The table below gives the mean nearest-neighbour distance and minimum direct gap for 8 films that contain zinc, all of them calculated with PBE in GPAW.

| crystal | crystal structure | film | mean nearest-neighbour distance (Å) | minimum direct gap (eV) |
|---|---|---|---|---|
| ZnHg2Te3(010) | Imm2 | 20.6 Å | 2.7333 | 0.35 |
| Zn3Te2Se(11-20) | P3m1 | 8.5 Å | 2.5294 | 1.69 |
| ZnPbSeS(10-10) | P6_3mc | 10.2 Å | 2.5180 | 1.42 |
| ZnHgSe2(11-20) | R3m | 6.3 Å | 2.4919 | 1.16 |
| Zn3TeSe2(10-10) | – | 10 Å, Te at the surface | 2.4795 | 1.09 |
| ZnCd2S3(11-20) | P3m1 | 6.1 Å | 2.4036 | 1.90 |
| MgZnSeS(11-20) | P3m1 | 4.1 Å | 2.3341 | 3.08 |
| ZnS(11-20) | wurtzite | 3.8 Å | 2.2663 | 3.10 |

As a rule, though not without exception, a crystal with a larger mean nearest-neighbour distance has a smaller minimum direct gap here. This does not hold for Zn3Te2Se(11-20) and Zn3TeSe2(10-10). Although Zn3Te2Se(11-20) has the larger mean nearest-neighbour distance (2.5294 Å against 2.4795 Å), its minimum direct gap (1.69 eV) is larger than that of Zn3TeSe2(10-10) (1.09 eV). The calculated mean nearest-neighbour distance is smallest for ZnS(11-20), with 2.2663 Å, and largest for ZnHg2Te3(010), with 2.7333 Å.